**Computed Debye temperature and minimum optical phonon frequency for crystals that contain oxygen**

Listed below are 11 crystals that contain oxygen together with their Debye temperature and minimum optical phonon frequency. These values were obtained from GFN1-xTB calculations in tblite 0.8.0.

```
crystal,structure,elastic Debye temperature (K),min. optical phonon at Γ (cm⁻¹)
Ga4SnO8,C2/m,393.24,76.0
Ru3PbO8,C2/m,408.09,-84.3
VGa3O7,R3m,336.72,67.9
TiRu3O8,C2/m,465.75,-128.8
YAl2Ga5O12,R3,344.71,73.8
ScGa3O6,R3,429.02,111.1
Ga8GeSnO16,P-1,439.21,71.8
IrRu3O8,C2/m,434.81,137.6
MgGa4CdO8,F-43m,349.74,66.7
MgZnGa4O8,F-43m,400.25,66.0
IrRu3O8,Cmmm,439.84,140.4
```

Of the crystals in the table, IrRu3O8 (Cmmm) has the highest minimum optical phonon frequency, at 140.4 cm⁻¹, and TiRu3O8 has the lowest, at −128.8 cm⁻¹. From these data, no systematic connection between minimum optical phonon frequency and Debye temperature can be identified. Where a frequency in this table is negative, it represents an imaginary mode. A structure with such a mode is not stable in this form.